The net spin moment per atom, density, mean nearest-neighbour distance and formation energy of 8 crystals of space group P-43m were calculated with PBEsol, using GPAW, and are collected in the table.

| crystal | net moment per atom (μB) | density (g/cm³) | mean nearest-neighbour distance (Å) | formation energy (eV/atom) |
|---|---|---|---|---|
| TiInF4 | 0.2 | 3.03 | 1.9723 | -2.48 |
| KMnCu3S4 | 0.3 | 3.73 | 2.2983 | -0.44 |
| MnAgF4 | 0.0 | 3.79 | 1.9138 | -1.57 |
| MnTlF4 | 0.0 | 4.39 | 1.9571 | -1.89 |
| V3Ge4Sn | 0.3 | 4.94 | 2.4546 | 0.80 |
| MnHgF4 | 0.0 | 4.99 | 1.9854 | -1.63 |
| Mn3ZnTe4 | 1.9 | 5.17 | 2.6635 | 0.03 |
| Co4N | 0.7 | 8.21 | 1.7485 | 0.25 |

The mean net spin moment per atom is 0.1 μB among the 4 crystals that contain fluorine and 0.8 μB among the remainder. For the majority of entries, a higher formation energy is accompanied by a larger net spin moment per atom. MnAgF4 and TiInF4 depart from this tendency. MnAgF4 has the higher formation energy (-1.57 eV/atom against -2.48 eV/atom), yet its net spin moment per atom (0.0 μB) is smaller than that of TiInF4 (0.2 μB).